**Results for crystals of space group P4mm that contain iridium: c-axis product of resistivity and mean free path, lattice parameter c and Fermi velocity**

The following values of c-axis product of resistivity and mean free path, lattice parameter c and Fermi velocity were obtained from PBEsol calculations in the unnamed code for 9 crystals of space group P4mm that contain iridium.

```
crystal,c-axis product of resistivity and mean free path (×10⁻¹⁶ Ω m²),c (Å),mean Fermi velocity (×10⁵ m/s)
PtRhIr2,6.7,7.700,5.0
VIrRuGe,7.4,6.718,3.8
TiAlNiIr,8.4,6.387,3.4
TiAlCoIr,12.7,5.966,2.4
TiCoIr2,14.3,5.439,2.4
TiIrRuW,20.9,6.423,2.8
AlCuIrRu,21.2,6.380,2.8
TiIrRuGe,28.9,5.779,2.6
TiAlRhIr,36.1,5.847,3.1
```

The 6 crystals that contain titanium have a mean Fermi velocity of 2.8 ×10⁵ m/s, while the others have a mean of 3.9 ×10⁵ m/s. The table shows a tendency for the lattice parameter c to be larger in crystals whose Fermi velocity is higher. The tendency does not hold for every pair. For TiIrRuGe, the Fermi velocity is higher than for TiAlCoIr (2.6 ×10⁵ m/s and 2.4 ×10⁵ m/s), but the lattice parameter c is smaller (5.779 Å and 5.966 Å).

Calculations of this sort leave open whether all these crystals can be made. Some of them have so far existed only on paper.